### Calculated density, minimum direct gap and maximum zone-centre phonon frequency without LO shift for crystals of space group I4/mmm

For 7 crystals of space group I4/mmm, the density, minimum direct gap and maximum zone-centre phonon frequency without LO shift given below were calculated with PBEsol using VASP.

| crystal | density (g/cm³) | minimum direct gap (eV) | max. phonon at Γ, no LO shift (cm⁻¹) |
|---|---|---|---|
| Rb2CaH4 | 2.486 | 3.11 | 1176.85 |
| Ba2TiO4 | 6.048 | 1.95 | 509.74 |
| Li6SeS2 | 2.148 | 3.29 | 476.55 |
| Sr2Mg3As2O2 | 4.298 | 1.29 | 464.74 |
| Ba2ZrS4 | 4.305 | 0.61 | 366.68 |
| Na4I2O | 3.525 | 2.29 | 365.84 |
| Sr4Bi2O | 6.047 | 0.95 | 283.04 |

Among these crystals, Li6SeS2 has the lowest density, 2.148 g/cm³, while that of Ba2TiO4 is highest, 6.048 g/cm³. Crystals with a larger minimum direct gap mostly have a lower density.

For Ba2TiO4 and Ba2ZrS4, the minimum direct gap is 1.95 eV and 0.61 eV, and the density is 6.048 g/cm³ and 4.305 g/cm³. Here the crystal with the larger minimum direct gap has the higher density, against the tendency. A mean density of 4.979 g/cm³ holds for the 4 crystals that contain oxygen, against 2.980 g/cm³ for the rest.